On the formation energy and mean nearest-neighbour distance of crystals of space group Amm2 that contain carbon

The following table contains the formation energy and mean nearest-neighbour distance of 11 crystals of space group Amm2 that contain carbon. These values were obtained by calculation with PET-OMAD-S, run in UPET 0.3.1.

| crystal | formation energy (eV/atom) | mean nearest-neighbour distance (Å) |
|---|---|---|
| LiBC5 | −0.1351 | 1.5795 |
| RbBC7 | −0.0991 | 1.6201 |
| CsBC7 | −0.1194 | 1.6351 |
| V3B2C | −0.3729 | 1.8718 |
| Si2Ge3C3 | 0.6392 | 1.8764 |
| Ta3B2C | −0.4160 | 1.9691 |
| Ta3CN2 | −0.9823 | 2.0916 |
| VW2CN2 | −0.5315 | 2.1338 |
| ZrHf3As3C | −0.9689 | 2.4686 |
| Na4Au2TeC | −0.0287 | 2.4846 |
| Na4Au2SeC | −0.0993 | 2.4972 |

The formation energy ranged from −0.9823 eV/atom for Ta3CN2 to 0.6392 eV/atom for Si2Ge3C3. Knowing the formation energy of a crystal in this table gave little indication of its mean nearest-neighbour distance. For RbBC7 and Na4Au2SeC, the formation energy was close (−0.0991 eV/atom and −0.0993 eV/atom), whereas the mean nearest-neighbour distance was not: 1.6201 Å for RbBC7 and 2.4972 Å for Na4Au2SeC.